## Table: formation energy, density and volume per atom for crystals that contain oxygen

Runs with MACE-MPA-0 in MACE 0.3.16 give the formation energy, density and volume per atom of 17 crystals that contain oxygen shown below. The mean atomic mass is not a calculated result. It follows from the formula.

```
crystal,structure,mean atomic mass (u),formation energy (eV/atom),density (g/cm³),volume per atom (Å³)
LiBO2,I-42d,12.4,-2.5194,2.78,7.43
ZrSi2GeO8,I-4m2,29.0,-2.5862,4.60,10.47
ZrSiO4,P-3m1,30.6,-2.9311,2.19,23.17
Sc2Zn2AlGaO8,Pm,31.8,-2.6783,4.63,11.42
LaY3B4O12,R32,32.0,-3.2453,4.10,12.98
SrO2,I4_1/amd,39.9,-1.3749,3.31,19.98
HfTiGe2O8,Cm,41.6,-2.5715,5.79,11.93
GdAlGa2O6,Cm,42.0,-2.6022,5.78,12.05
YTaGe2O6,Fm-3m,51.1,-2.0143,5.83,14.55
HfNb2O6,I4/mmm,51.1,-2.8378,7.89,10.76
Hf2CO6,C222,51.7,-2.5848,4.87,17.63
BaCuSnO4,I4mm,54.8,-1.5267,6.49,14.03
LaSiO,R-3m,61.0,-2.1814,5.09,19.91
TiRuPb2O6,I4/m,65.9,-1.7845,8.65,12.66
NaBiO2,C2/c,66.0,-1.5167,6.87,15.96
La3LuO6,R-3,68.8,-3.6757,6.60,17.30
Sr2PbO3,Immm,71.7,-2.0892,6.56,18.16
```

A higher mean atomic mass mostly goes with a higher density. Not every pair follows the rule. The mean atomic mass of LaSiO is higher than that of HfNb2O6, 61.0 u against 51.1 u, yet its density, 5.09 g/cm³, is lower than that of HfNb2O6, 7.89 g/cm³. The volume per atom explains why LaSiO is less dense than HfNb2O6 despite its heavier atoms. It reaches 19.91 Å³ for LaSiO and only 10.76 Å³ for HfNb2O6. Density is mean atomic mass divided by this volume, so the volume difference decides the result.